For each of 13 crystals of space group Pmm2, the file records the estimated Vickers hardness and maximum zone-centre phonon frequency without LO shift as calculated with PBEsol using VASP 6.6.1.

| crystal | estimated Vickers hardness (GPa) | max. phonon at Γ, no LO shift (cm⁻¹) |
|---|---|---|
| B4SbAsP2 | 19.06 | 733 |
| Si7C | 10.20 | 698 |
| Si11Ge | 9.21 | 504 |
| Al2GaBAs4 | 7.20 | 572 |
| Ga4SbAsP2 | 6.56 | 336 |
| Al4SbAsP2 | 5.87 | 399 |
| Al4Sb2AsP | 5.18 | 385 |
| Al3GaSb2As2 | 5.11 | 356 |
| Al4Sb3P | 4.81 | 393 |
| AlGa2InSb4 | 4.10 | 321 |
| In4SbAsP2 | 4.01 | 303 |
| Ga2In2Sb3As | 3.85 | 221 |
| In4Sb3P | 3.43 | 289 |

Sorting the table by maximum zone-centre phonon frequency without LO shift shows that the estimated Vickers hardness is mostly higher where the maximum zone-centre phonon frequency without LO shift is higher, though not in every case. Al4Sb3P and Ga4SbAsP2 go against this tendency. The maximum zone-centre phonon frequency without LO shift of Al4Sb3P is higher (393 cm⁻¹ compared with 336 cm⁻¹), but its estimated Vickers hardness, at 4.81 GPa, is lower than the 6.56 GPa of Ga4SbAsP2. The entries B4SbAsP2 19.06 GPa, Al4SbAsP2 5.87 GPa, Ga4SbAsP2 6.56 GPa, In4SbAsP2 4.01 GPa differ in a single element, taken from successive rows of one group. The estimated Vickers hardness does not change in one direction throughout.